# Computed maximum zone-centre phonon frequency without LO shift and minimum optical phonon frequency for a set of crystals that contain tantalum

The table lists 11 crystals that contain tantalum with their maximum zone-centre phonon frequency without LO shift and minimum optical phonon frequency, calculated with EAM in LAMMPS.

```
crystal	structure	max. phonon at Γ, no LO shift (cm⁻¹)	min. optical phonon at Γ (cm⁻¹)
Ta4Co7Ni	C2/m	422.9	62.76
Ti2TaMo3	Cmmm	283.8	48.39
TiTaMo	P3m1	264.0	104.56
TaW3	P4_2/mmc	262.6	99.07
Ta3Mo5	Pmmm	248.9	86.10
TaW2Mo2	Cm	243.1	130.01
TaWMo2	Heusler	241.2	160.34
TaMo2	CdI2 type	233.9	124.51
Ta2Cu3Ag	P3m1	231.5	23.44
Ta3WMo3	R3m	227.9	107.70
Ta3Au	Pm-3n	196.0	64.41
```

No tendency linking the maximum zone-centre phonon frequency without LO shift to the minimum optical phonon frequency can be made out from these values. Averaged over the 4 crystals that contain tungsten, the minimum optical phonon frequency is 124.28 cm⁻¹. Over the remaining crystals it is 73.45 cm⁻¹. The minimum optical phonon frequency of TaWMo2, 160.34 cm⁻¹, is the highest minimum optical phonon frequency in the table. At the other end stands Ta2Cu3Ag with 23.44 cm⁻¹.